# Calculated transverse speed of sound and minimum optical phonon frequency of crystals that contain oxygen

For 8 crystals that contain oxygen, the transverse speed of sound and minimum optical phonon frequency were calculated with PBEsol, using the unnamed code. The results are gathered in the table below.

<table>
<tr><th>crystal</th><th>structure</th><th>transverse speed of sound (km/s)</th><th>min. optical phonon at Γ (cm⁻¹)</th></tr>
<tr><td>TaNbBi2O8</td><td>P2</td><td>2.55</td><td>64</td></tr>
<tr><td>Ce3SnO8</td><td>C2/m</td><td>2.90</td><td>84</td></tr>
<tr><td>Sc6Ga2O</td><td>Fm-3m</td><td>3.34</td><td>82</td></tr>
<tr><td>ScWO4</td><td>Cmmm</td><td>3.54</td><td>115</td></tr>
<tr><td>YAlO3</td><td>R32</td><td>4.02</td><td>125</td></tr>
<tr><td>Si3CO8</td><td>C2</td><td>4.33</td><td>76</td></tr>
<tr><td>Al3InO6</td><td>R-3</td><td>4.72</td><td>127</td></tr>
<tr><td>LiPTeO6</td><td>Imma</td><td>5.15</td><td>143</td></tr>
</table>

There is a tendency in the table for the transverse speed of sound to be higher where the minimum optical phonon frequency is higher. The tendency is not without exceptions. Compare Ce3SnO8 with Si3CO8: the minimum optical phonon frequency of Ce3SnO8, 84 cm⁻¹, is higher than the 76 cm⁻¹ of Si3CO8, and yet the transverse speed of sound of Ce3SnO8, 2.90 km/s, is lower than that of Si3CO8, 4.33 km/s. The minimum optical phonon frequency of LiPTeO6, 143 cm⁻¹, is the highest in the table, while that of TaNbBi2O8, 64 cm⁻¹, is the lowest.